Results for point defects in crystals that contain oxygen: maximum atomic spin moment, substitution energy and maximum gap near the Fermi level

The table below lists the maximum atomic spin moment, substitution energy and maximum gap near the Fermi level of 16 point defects in crystals that contain oxygen, calculated with PBEsol in GPAW 26.7.0.

```
crystal    crystal structure                                                               defect  max. spin moment of an atom (μB)  substitution energy (eV)  max. gap near the Fermi level (eV)
VOF                     R-3m                                           Ti-doped, cell of 24 atoms                              1.90                      -1.6                               0.528
K2CdSe2O6               R-3m                                           Bi-doped, cell of 44 atoms                              0.14                       2.2                               3.393
HfO2                P4_2/nmc  La-doped, +0.5% biaxial strain in the (001) plane, cell of 24 atoms                              0.06                       3.2                               4.617
TaNbO5                Pmc2_1                                           Ru-doped, cell of 28 atoms                              0.57                       8.0                               0.879
Mg2SiO4               spinel                                           Al-doped, cell of 28 atoms                              0.09                       2.4                               4.813
MgTiB2O6                 R-3                                           Bi-doped, cell of 40 atoms                              0.19                       6.8                               1.402
Zr2HfTiO8              P-42m                                            Y-doped, cell of 24 atoms                              0.06                       2.1                               3.427
ZrO2                P4_2/nmc                                           Cu-doped, cell of 24 atoms                              0.33                      11.6                               2.965
Mg2GeSnO6                 R3                                           Bi-doped, cell of 40 atoms                              0.16                       3.5                               1.434
Sn3PbO4                    –                                    Cu-doped, sheet, cell of 32 atoms                              0.55                       1.5                               1.619
LaFeBi2O6                 R3                                           Ge-doped, cell of 30 atoms                              3.86                       0.1                               0.696
Si3SnO8                 Cmmm                                           As-doped, cell of 48 atoms                              0.36                       8.7                               1.480
CdHClO                P6_3mc                                           Ag-doped, cell of 32 atoms                              0.40                       2.8                               1.481
NiO                     R-3m                                           Cu-doped, cell of 28 atoms                              1.31                       0.5                               0.246
MgZnGe2O6                 R3                                           Au-doped, cell of 40 atoms                              0.50                       5.2                               1.093
Al2CoO4               spinel                                           Zn-doped, cell of 28 atoms                              2.44                      -2.1                               0.872
```

A close maximum gap near the Fermi level does not mean a close maximum atomic spin moment. For Ru-doped TaNbO5, the maximum gap near the Fermi level is 0.879 eV and the maximum atomic spin moment 0.57 μB, for Zn-doped Al2CoO4 the maximum gap near the Fermi level is 0.872 eV and the maximum atomic spin moment 2.44 μB. The maximum gap near the Fermi level and the maximum atomic spin moment tend to move in opposite directions in this table, although not every pair of crystals follows the pattern. One exception is Cu-doped Sn3PbO4, whose maximum gap near the Fermi level of 1.619 eV is larger than the 1.402 eV of Bi-doped MgTiB2O6, whilst its maximum atomic spin moment, 0.55 μB, is larger than 0.19 μB. The defect energies are for neutral defects, with atoms exchanged with the pure elements.